For 12 point defects in crystals that contain silver, the change in volume per atom and distance to the site's neighbours were calculated with r2SCAN, using VASP, and are summarised in the table.

| crystal | crystal structure | defect | change in volume (%) | mean distance to neighbours (Å) |
|---|---|---|---|---|
| AgPt | R-3m | 25% Li | -3.1 | 2.8020 |
| CdAg | CsCl type | 25% Li | -1.3 | 2.8897 |
| Ag3Au3Sn2 | P-6m2 | In-doped, cell of 24 atoms | -0.3 | 2.9771 |
| MgZnAg6 | P4/mmm | Cd-doped, cell of 32 atoms | 0.4 | 2.9274 |
| MgAg | CsCl type | In-doped, cell of 32 atoms | 0.5 | 2.9007 |
| Al5AgWMo | P4/mmm | In-doped, cell of 32 atoms | 0.7 | 2.8022 |
| Cu2Ag | P-3m1 | Cd-doped, cell of 27 atoms | 0.7 | 2.7392 |
| Mg4CdAg5 | P4/mmm | 12.5% In | 1.0 | 2.8978 |
| Ag3Sb | Pmm2 | 16.7% Mg | 1.4 | 3.0316 |
| RbIn6Ag4 | P-6m2 | 12.5% Hg | 1.8 | 3.0155 |
| Ag | fcc | Pb-doped, cell of 27 atoms | 2.4 | 2.9790 |
| CuAg | P4/nmm | 12.5% Cd | 3.8 | 2.7859 |

Values of the distance to the site's neighbours range from 2.7392 Å for Cd-doped Cu2Ag to 3.0316 Å for Ag3Sb with 16.7% Mg. The distance to the site's neighbours and the change in volume per atom do not appear to be related in any clear way here. For AgPt with 25% Li (2.8020 Å) and In-doped Al5AgWMo (2.8022 Å), the distance to the site's neighbours is nearly the same, whereas the change in volume per atom is -3.1 % for the former and 0.7 % for the latter.